Table of density of states near the Fermi level, surface energy and work function for films with (100) faces

This table collects calculated density of states near the Fermi level, surface energy and work function for 11 films with (100) faces, obtained with LDA in SIESTA 5.4.2.

| crystal | crystal structure | film | DOS within 0.2 eV of the Fermi level (states/eV per atom) | surface energy (J/m²) | work function (eV) |
|---|---|---|---|---|---|
| NiPtSi2(100) | Pmn2_1 | 7.0 Å | 0.408 | 2.14 | 4.943 |
| InSb(100) | I-4m2 | 11.6 Å | 0.487 | 0.57 | 4.485 |
| TiGaSb(100) | Fdd2 | 6.6 Å | 0.900 | 1.52 | 4.174 |
| TiAl3(100) | I4/mmm | 5.7 Å | 0.835 | 2.15 | 4.228 |
| NiAs2(100) | Pnnm | 4.7 Å | 0.673 | 1.87 | 4.903 |
| IrRuO4(100) | P-42_1m | 6.7 Å | 0.780 | 2.56 | 5.820 |
| Al8Co3(100) | C2/m | 8.1 Å | 0.431 | 1.21 | 3.834 |
| FeNi(100) | Pmmn | 3.8 Å | 1.172 | 3.33 | 4.199 |
| TiMo(100) | Cmmm | 14.3 Å | 1.191 | 3.01 | 3.289 |
| InAu3(100) | Pmmn | 7.0 Å | 0.427 | 1.19 | 5.172 |
| FeCoNi(100) | C2/m | 5.9 Å | 1.418 | 2.86 | 5.130 |

The density of states near the Fermi level ranges from 0.408 states/eV per atom for NiPtSi2(100) to 1.418 states/eV per atom for FeCoNi(100). Where the surface energy is higher, the density of states near the Fermi level is usually higher too. Against this tendency, NiPtSi2(100) combines a higher surface energy than InSb(100) (2.14 J/m² against 0.57 J/m²) with a density of states near the Fermi level that is lower (0.408 states/eV per atom against 0.487 states/eV per atom). The density of states near the Fermi level of NiPtSi2(100) is 0.408 states/eV per atom and that of TiAl3(100) is 0.835 states/eV per atom, although their surface energy is nearly the same: 2.14 J/m² against 2.15 J/m².